Shear modulus and transverse speed of sound for crystals of space group C2/m

Below are 19 crystals of space group C2/m with their shear modulus and transverse speed of sound. All values come from PET-MAD-S 1.6 calculations run in UPET.

```
crystal        shear modulus (GPa)  transverse speed of sound (km/s)
Hf5NbC6                     173.79                               3.8
HfMo2N3                     167.76                               4.0
HfTaC2                      156.44                               3.4
VWGe4                       132.34                               3.7
Sc4GaInN6                   128.83                               4.8
ScInN2                      118.56                               4.3
Sc2AlGa3In2N8               117.29                               4.2
YScInN3                     112.27                               4.2
TiAl6W                       96.77                               4.2
ReGe2                        83.92                               2.7
Al6CuRu2                     71.70                               3.5
Mg2ZnC3N6                    42.16                               3.7
Ge3SnSe4                     32.51                               2.4
Cu5AuSn6                     27.78                               1.8
WSn2O5                       17.53                               1.7
In4TeS3                      16.50                               1.8
Hg2Sn2Te3Se                  16.00                               1.4
Ag3SbTe4                     12.07                               1.3
Cs2PdPt2S4                   10.87                               1.3
```

The mean transverse speed of sound is 1.5 km/s for the 3 crystals that contain tellurium and 3.4 km/s for all others. The transverse speed of sound and the shear modulus tend to rise together: where the transverse speed of sound is higher, the shear modulus is usually higher. An exception appears with TiAl6W, whose transverse speed of sound of 4.2 km/s exceeds that of HfTaC2 (3.4 km/s). Its shear modulus, 96.77 GPa, is nevertheless lower than that of HfTaC2, 156.44 GPa.